The table below lists the maximum zone-centre phonon frequency without LO shift, refractive index and minimum optical phonon frequency of 15 crystals that contain potassium, all calculated with PBEsol in VASP.

```
crystal           max. phonon at Γ, no LO shift (cm⁻¹)  long-wavelength refractive index  min. optical phonon at Γ (cm⁻¹)
K2TaNbO6 (Pmm2)                                 820.63                               2.4                             −126
KGaGeO4 (P6_3)                                  939.54                               1.7                              −72
KS3Cl (R3m)                                     527.71                               2.0                              −66
K2TaNbO6 (P4mm)                                 868.23                               2.4                              −63
Cs2KYCl6 (Fm-3m)                                286.20                               1.6                              −46
KICl2 (R-3m)                                    261.44                               1.9                               19
K5ICl4 (R-3m)                                   188.55                               1.6                               39
KNaTe (Pnma)                                    171.90                               2.1                               45
K2SnAs2S6 (P-3)                                 387.42                               2.5                               49
RbKS3 (Cmc2_1)                                  455.81                               2.1                               52
KAgBr2 (P-3m1)                                  148.85                               2.0                               63
K3BrCl2 (P-3m1)                                 176.25                               1.6                               64
KCu3O2 (R-3m)                                   661.61                               2.3                               71
KLiZnS2 (I-4m2)                                 436.03                               2.1                               82
KN3 (R-3m)                                     2205.02                               1.5                              128
```

The refractive index spans from 1.5 for KN3 up to 2.5 for K2SnAs2S6. Sorting by minimum optical phonon frequency tells little about the refractive index here, as the two do not appear to be related. Taking only the 5 crystals that contain chlorine, the average refractive index is 1.7, compared with 2.1 for those that do not. As for the phonon table, the negative frequencies are imaginary ones written with a minus sign. Their presence means this form of the structure is not stable. Keep in mind that this kind of calculation says nothing about whether every one of these crystals can be made. Some are known only on paper.